# Calculated density of states near the Fermi level, surface energy, mean nearest-neighbour distance and net spin moment per atom of films with (110) faces

This entry collects 9 films with (110) faces. For each one, the density of states near the Fermi level, surface energy, mean nearest-neighbour distance and net spin moment per atom were calculated with PBEsol, and the runs were done in the unnamed code.

| crystal | crystal structure | film | DOS within 0.2 eV of the Fermi level (states/eV per atom) | surface energy (J/m²) | mean nearest-neighbour distance (Å) | net moment per atom (μB) |
|---|---|---|---|---|---|---|
| Ni(110) | fcc | 18.4 Å | 1.7 | 2.70 | 2.41 | 0.6 |
| Fe5Ni4Pt(110) | P4/mmm | 5.4 Å | 1.0 | 2.61 | 2.44 | 1.7 |
| Al5CoRu4(110) | P4/mmm | 6.3 Å | 1.1 | 2.50 | 2.52 | 0.1 |
| CoCu2(110) | I4/mmm | 6.9 Å | 0.9 | 2.14 | 2.39 | 0.6 |
| Al5Fe3(110) | P4/mmm | 6.2 Å | 0.9 | 2.12 | 2.45 | 0.4 |
| MnCoNiPd(110) | Pmm2 | 4.2 Å | 1.1 | 1.98 | 2.41 | 1.7 |
| MnNi2Sn(110) | Heusler | 4.2 Å | 0.7 | 1.49 | 2.48 | 1.1 |
| MnRhSb(110) | half-Heusler | 10.6 Å | 0.7 | 1.43 | 2.55 | 1.2 |
| VO2(110) | P4_2/mnm | 9.6 Å | 0.4 | 0.57 | 1.84 | 0.3 |

The highest density of states near the Fermi level in the table belongs to Ni(110), at 1.7 states/eV per atom. At the other end, VO2(110) has the lowest density of states near the Fermi level, at 0.4 states/eV per atom. The surface energy mostly follows the density of states near the Fermi level. Crystals whose density of states near the Fermi level is higher generally show a higher surface energy.

There are exceptions, MnCoNiPd(110) among them. Its density of states near the Fermi level (1.1 states/eV per atom) is higher than that of CoCu2(110) (0.9 states/eV per atom), while its surface energy (1.98 J/m²) is lower than that of CoCu2(110) (2.14 J/m²). A mean density of states near the Fermi level of 1.1 states/eV per atom is found for the 4 crystals that contain nickel, against 0.8 states/eV per atom for the remaining ones.